**Minimum direct gap and c-axis phonon-limited electron mobility at 300 K of crystals with the wurtzite structure**

Calculations with r2SCAN in VASP were carried out for 9 crystals with the wurtzite structure. The table lists the resulting minimum direct gap and c-axis phonon-limited electron mobility at 300 K. For the mobility, the bands were fitted to HSE06 in VASP, and the electron–phonon couplings come from a GGA in Quantum ESPRESSO.

\begin{tabular}{lrr}
\hline
crystal & minimum direct gap (eV) & c-axis phonon-limited electron mobility at 300 K (cm²/(V s)) \\
\hline
ZnTe & 1.84 & 1341.49 \\
CdSe & 1.09 & 724.20 \\
AlN & 4.93 & 582.78 \\
ZnS & 2.80 & 462.87 \\
ZnO & 1.22 & 297.19 \\
GaN & 2.30 & 1663.39 \\
CdS & 1.62 & 380.98 \\
MgTe & 3.16 & 427.49 \\
AlAs & 2.29 & 296.62 \\
\hline
\end{tabular}

The upper end of the c-axis phonon-limited electron mobility at 300 K range was 1663.39 cm²/(V s), for GaN. The lower end was 296.62 cm²/(V s), for AlAs. The data showed no consistent trend between the c-axis phonon-limited electron mobility at 300 K and the minimum direct gap.